Computed density and volume per atom of crystals of space group Ima2

The following table gives the density and volume per atom for 13 crystals of space group Ima2. These values come from PBEsol calculations carried out in VASP 6.6.1. The column of mean atomic mass is determined by the formula, not by the calculations.

```
crystal,density (g/cm³),mean atomic mass (u),volume per atom (Å³)
SiO2,1.83,20.03,18.214
Al2PN,2.75,24.74,14.912
Al2SbAs,4.00,62.66,26.024
AlGa2InAsP3,4.23,56.14,22.046
GaAlAs2,4.49,61.64,22.815
GaAlN2,4.74,31.18,10.918
Sn2SeS3,4.77,68.76,23.942
In2PBr,5.30,85.13,26.680
TiTaSi,9.23,85.63,15.410
FePdB,9.30,57.69,10.297
ZrTaSi,9.66,100.09,17.200
HfNbSi,9.78,99.83,16.949
HfMoSi,10.45,100.84,16.019
```

Crystals with a higher density tend to have a higher mean atomic mass as well. GaAlN2 departs from this trend. Its density is higher than that of Al2SbAs (4.74 g/cm³ against 4.00 g/cm³), yet its mean atomic mass is lower (31.18 u against 62.66 u). More room per atom makes Al2SbAs the less dense of the two. With 26.024 Å³ per atom against 10.918 Å³ for GaAlN2, it is less dense despite its heavier atoms. The density spans from 1.83 g/cm³ for SiO2 to 10.45 g/cm³ for HfMoSi. Separating the 5 crystals that contain aluminium from the rest gives a mean density of 4.04 g/cm³ for this group and 7.54 g/cm³ for the remainder. The density of GaAlN2 (4.74 g/cm³) is close to that of Sn2SeS3 (4.77 g/cm³), whereas their mean atomic mass differs clearly, 31.18 u compared with 68.76 u.